Crystals of space group P6_3/mcm that contain silicon, calculated mean nearest-neighbour distance and lattice parameter c

Below are the mean nearest-neighbour distance and lattice parameter c of 9 crystals of space group P6_3/mcm that contain silicon, as calculated using PBEsol in GPAW 26.7.0.

```
crystal    mean nearest-neighbour distance (Å)   c (Å)
Mn5Si3                                   2.288  4.5432
Ti5Si3                                   2.545  5.0731
Ti5Si3C                                  2.383  5.1079
Nb3W2Si3                                 2.572  5.1344
Zr3Mo2Si3                                2.664  5.2183
Nb5Si3                                   2.593  5.2200
Hf3Ti2Si3                                2.662  5.2233
Ta5Si3                                   2.592  5.2265
Y5Si3                                    2.919  6.2827
```

At the top of the range for lattice parameter c is Y5Si3, with 6.2827 Å. At the bottom is Mn5Si3, with 4.5432 Å. There is a general tendency for the mean nearest-neighbour distance to be larger where the lattice parameter c is larger. This does not hold for every pair. Ta5Si3 has the larger lattice parameter c (5.2265 Å against 5.2183 Å for Zr3Mo2Si3), yet its mean nearest-neighbour distance is smaller: 2.592 Å against 2.664 Å.